Using rev-vdW-DF2 in VASP, we obtain the mean nearest-neighbour distance, density of states near the Fermi level and Fermi velocity of 10 crystals with the rock-salt structure. The table below lists the results.

| crystal | mean nearest-neighbour distance (Å) | DOS within 0.2 eV of the Fermi level (states/eV per atom) | mean Fermi velocity (×10⁵ m/s) |
|---|---|---|---|
| FeTe | 2.70 | 2.330 | 2.10 |
| NiO | 2.08 | 0.870 | 3.46 |
| ZrS | 2.60 | 0.686 | 8.00 |
| HS | 2.13 | 0.472 | 8.59 |
| GeC | 2.19 | 0.439 | 7.04 |
| SnC | 2.39 | 0.436 | 6.88 |
| CdSe | 2.85 | 0.346 | 3.90 |
| TaC | 2.23 | 0.321 | 9.45 |
| CdO | 2.37 | 0.259 | 2.21 |
| SiC | 2.03 | 0.151 | 4.90 |

We find no clear connection between the mean nearest-neighbour distance and the Fermi velocity of these crystals. The series SiC 2.03 Å, GeC 2.19 Å, SnC 2.39 Å differs only in one element, taken from successive rows of one group, and the mean nearest-neighbour distance rises throughout. Although SnC and CdO share almost the same mean nearest-neighbour distance (2.39 Å and 2.37 Å), their Fermi velocity is clearly different, 6.88 ×10⁵ m/s and 2.21 ×10⁵ m/s.